The table holds calculated formation energy and Fermi velocity. It covers 7 crystals that contain tungsten. The method is PW91, and the program is VASP 6.6.1. Unlike the other columns, the mean atomic mass needs no calculation. It is fixed by the formula.

```
crystal,formation energy (eV/atom),mean atomic mass (u),mean Fermi velocity (×10⁵ m/s)
WMoGe (R3m),0.29,117.47,3.6
WMoSi (R3m),0.20,102.62,3.5
ZrW2Mo (P2/m),0.07,138.71,5.0
W2Mo (Fmmm),0.00,154.54,7.2
WMo3 (P4/mmm),0.00,117.92,4.7
Nb3W (P4/mmm),-0.02,115.64,5.3
WMoC (R3m),-0.07,97.27,5.6
```

The Fermi velocity ranges from 3.5 ×10⁵ m/s for WMoSi to 7.2 ×10⁵ m/s for W2Mo. Crystals with a higher formation energy mostly have a lower Fermi velocity. W2Mo and Nb3W are one exception to this. The formation energy of W2Mo is higher (0.00 eV/atom against -0.02 eV/atom). Its Fermi velocity is higher (7.2 ×10⁵ m/s against 5.3 ×10⁵ m/s). In WMoC 5.6 ×10⁵ m/s, WMoSi 3.5 ×10⁵ m/s, WMoGe 3.6 ×10⁵ m/s, one element goes down its group of the periodic table. The Fermi velocity rises and falls along the series.